For 12 crystals that contain vanadium we tabulate the density of states near the Fermi level and maximum atomic spin moment. These are computed results, obtained with r2SCAN using VASP. The geometries used here come from an earlier relaxation with PBEsol. The column of mean atomic masses needs no calculation, since it comes straight from the formula.

```
crystal    structure  DOS within 0.2 eV of the Fermi level (states/eV per atom)  mean atomic mass (u)  max. spin moment of an atom (μB)
Cs2HfVBr6      P-3m1                                                       0.37                  97.5                              2.08
V2SeO2        I4/mmm                                                       0.11                  42.6                              1.95
MgVPBr          Pmm2                                                       0.39                  46.5                              2.53
ZrHfVSe6        P3m1                                                       0.31                  88.3                              1.98
Zr2VN3          Immm                                                       0.34                  45.9                              1.94
V2SnPbH2        Pmm2                                                       0.52                  71.6                              1.80
VMnSbAs         P3m1                                                       0.56                  75.6                              3.27
V3Te2Se        P-6m2                                                       0.72                  81.2                              2.50
TiVO4           Cmmm                                                       0.45                  27.1                              1.01
ScVHg           I4mm                                                       0.58                  98.8                              1.15
V3S4            C2/m                                                       0.28                  40.2                              1.84
Rb2KVF6        Fm-3m                                                       0.76                  37.5                              1.87
```

The density of states near the Fermi level ranges from 0.11 states/eV per atom for V2SeO2 up to 0.76 states/eV per atom for Rb2KVF6. Sorting the crystals by mean atomic mass does not bring any clear order to the density of states near the Fermi level.